Computed minimum direct gap, mean nearest-neighbour distance and density of selected crystals that contain sulfur

The table below gives the minimum direct gap, mean nearest-neighbour distance and density of 7 crystals that contain sulfur, calculated with revPBE in ABINIT. Mean atomic masses are derived from the formulas and are not outputs of the calculations.

```json
[
  {"crystal": "Li2S (antifluorite)", "minimum direct gap (eV)": 4.202, "mean atomic mass (u)": 15.3, "mean nearest-neighbour distance (Å)": 2.50, "density (g/cm³)": 1.59},
  {"crystal": "MgS (rock salt)", "minimum direct gap (eV)": 3.547, "mean atomic mass (u)": 28.2, "mean nearest-neighbour distance (Å)": 2.63, "density (g/cm³)": 2.56},
  {"crystal": "SrS (rock salt)", "minimum direct gap (eV)": 3.132, "mean atomic mass (u)": 59.8, "mean nearest-neighbour distance (Å)": 3.06, "density (g/cm³)": 3.48},
  {"crystal": "BaS (rock salt)", "minimum direct gap (eV)": 2.491, "mean atomic mass (u)": 84.7, "mean nearest-neighbour distance (Å)": 3.25, "density (g/cm³)": 4.10},
  {"crystal": "HfTiS4 (P-4m2)", "minimum direct gap (eV)": 0.384, "mean atomic mass (u)": 59.1, "mean nearest-neighbour distance (Å)": 2.49, "density (g/cm³)": 4.94},
  {"crystal": "CaPbS2 (P4/mmm)", "minimum direct gap (eV)": 0.902, "mean atomic mass (u)": 77.8, "mean nearest-neighbour distance (Å)": 2.96, "density (g/cm³)": 4.96},
  {"crystal": "ZrHfS4 (P-4m2)", "minimum direct gap (eV)": 1.000, "mean atomic mass (u)": 66.3, "mean nearest-neighbour distance (Å)": 2.55, "density (g/cm³)": 5.23}
]
```

Crystals with a larger minimum direct gap tend to have a lower density. For ZrHfS4 and HfTiS4, the relation is reversed. The minimum direct gap of ZrHfS4 is larger (1.000 eV against 0.384 eV), but its density is higher (5.23 g/cm³ against 4.94 g/cm³). The minimum direct gap is largest for Li2S and smallest for HfTiS4, with values of 4.202 eV and 0.384 eV.